A look at crystals that contain chlorine through their minimum direct gap and effective electron mass

What follows is a table of 11 crystals that contain chlorine. For each, the minimum direct gap and effective electron mass come from calculations with PBE+D3(BJ), carried out in CP2K 2026.2.

```
crystal,minimum direct gap (eV),electron mass (mₑ)
NaBCl4 (Cmcm),5.798,0.479
Rb2ClF (P4/mmm),4.672,0.465
LiAlBr2Cl2 (Cm),3.207,0.431
GaTeCl (Pnnm),2.113,0.259
Cs2NaAlCl6 (Fm-3m),3.942,0.435
NaInCl4 (R-3m),2.222,0.451
RbAgCl2 (P-3m1),2.521,0.363
K2ClF (P4/mmm),5.104,0.500
BaSrCl2F2 (Imma),5.649,0.562
Mg2CdCl6 (C2/m),4.154,0.506
AlAuBr2Cl2 (Cm),1.288,0.248
```

No crystal here exceeds NaBCl4 in minimum direct gap, which reaches 5.798 eV, and none falls below AlAuBr2Cl2, at 1.288 eV. Crystals with a larger minimum direct gap tend to have a larger effective electron mass as well. One exception is NaBCl4. Its minimum direct gap of 5.798 eV is larger than the 4.154 eV of Mg2CdCl6, but its effective electron mass, at 0.479 mₑ, is smaller than that of Mg2CdCl6, at 0.506 mₑ. Another case of this kind involves LiAlBr2Cl2 and NaInCl4. With a larger minimum direct gap of 3.207 eV against 2.222 eV for NaInCl4, LiAlBr2Cl2 might be expected to follow the tendency, yet its effective electron mass of 0.431 mₑ is smaller than the 0.451 mₑ found for NaInCl4. On average, the minimum direct gap is 5.142 eV for the 3 crystals that contain fluorine and 3.156 eV for the remaining ones.